Calculated mean nearest-neighbour distance and work function (method vdW-DF-C09, code SIESTA) are tabulated for 9 single layers.

```
crystal    mean nearest-neighbour distance (Å)  work function (eV)
Zr3SnS8                                  2.567               6.420
Hf3SnS8                                  2.548               6.402
NbWMoS6                                  2.417               5.881
VWMoS6                                   2.380               5.829
ZrWSe4                                   2.600               5.769
GaSbTeSe2                                2.721               5.414
LaTe3                                    3.194               5.325
ZrTeSe                                   2.754               4.946
NiSb2Te4                                 2.858               4.251
```

Across the table, the mean nearest-neighbour distance largely falls as the work function rises. Zr3SnS8 has a larger work function than VWMoS6, 6.420 eV against 5.829 eV, but a larger mean nearest-neighbour distance, 2.567 Å against 2.380 Å. This runs against the trend. Zr3SnS8 has the largest work function in the table (6.420 eV), and NiSb2Te4 has the smallest work function (4.251 eV). Averaged over the 4 crystals that contain tellurium, the work function is 4.984 eV, against 6.060 eV for the rest.